Defect formation energy and density of states near the Fermi level of point defects in crystals that contain carbon

Here are 12 point defects in crystals that contain carbon. The columns show defect formation energy and density of states near the Fermi level. These are calculated values. The method is PBEsol, and the program is VASP 6.6.1.

```
crystal,crystal structure,defect,defect formation energy (eV),DOS within 0.4 eV of the Fermi level (states/eV per atom)
Ti3CN2,Immm,"N-on-C antisite, cell of 30 atoms",-1.927,0.349
Si7C,Cm,"Si-on-C antisite, −0.75% biaxial strain in the (001) plane, cell of 32 atoms",-0.969,0.080
RuC2,Pmmn,"O interstitial, cell of 25 atoms",-0.631,0.428
Si4GeC3,Pm,"Si-on-Ge antisite, cell of 32 atoms",-0.253,0.134
WSiC2,P6_3mc,"Si interstitial, cell of 33 atoms",1.016,0.354
HfNbC2,R-3m,"O interstitial, cell of 29 atoms",1.216,0.255
ScZr2CN2,P3m1,"C vacancy, cell of 23 atoms",1.229,0.248
TaNbCN,P3m1,"N vacancy (next to 6 Nb), cell of 31 atoms",1.748,0.336
Zr3CN2,P-3m1,"N interstitial, cell of 37 atoms",2.256,0.268
Hf2Ti6CN7,I4/mmm,"N vacancy (site 2 of 3), cell of 31 atoms",2.888,0.379
Zr5CN4,C2/m,"N vacancy (site 2 of 2), cell of 29 atoms",3.446,0.306
Ti2CN,P4/mmm,"Ti vacancy (next to 4 C and 2 N), +1% biaxial strain in the (001) plane, cell of 31 atoms",6.839,0.281
```

The O interstitial in RuC2 has the highest density of states near the Fermi level in the table, at 0.428 states/eV per atom. The Si-on-C antisite in Si7C has the lowest, at 0.080 states/eV per atom. Sort the crystals by defect formation energy. The density of states near the Fermi level then shows no clear order. Group the crystals by whether they contain silicon. The 3 that do average 0.189 states/eV per atom in density of states near the Fermi level. The others average 0.317 states/eV per atom. The defects are neutral. Their energies refer to atoms exchanged with the pure elements.